Calculated values of distance to the site's neighbours and change in volume per atom for 7 point defects in crystals that contain germanium are collected in the table. The calculations used r2SCAN in VASP.

| crystal | crystal structure | defect | mean distance to neighbours (Å) | change in volume (%) |
|---|---|---|---|---|
| SiGe6Sn5 | P31m | As-doped, cell of 36 atoms | 2.67 | 0.7 |
| Si3Ge8Sn5 | Pm | 6.25% P | 2.53 | −0.3 |
| PdGe | Pnma | 25% Si | 2.62 | −2.0 |
| SiGeSn2 | P3m1 | 25% In | 2.77 | −1.4 |
| LaRhGe3 | I4mm | 16.7% Sb | 2.55 | 5.1 |
| Si10GeSn | Cm | 5% P | 2.35 | −0.8 |
| Si3Ge3Sn4 | Imm2 | 25% As | 2.50 | −3.0 |

Of the crystals in the table, SiGeSn2 with 25% In has the largest distance to the site's neighbours, 2.77 Å, and Si10GeSn with 5% P the smallest distance to the site's neighbours, 2.35 Å. No clear link between the change in volume per atom and the distance to the site's neighbours can be seen here.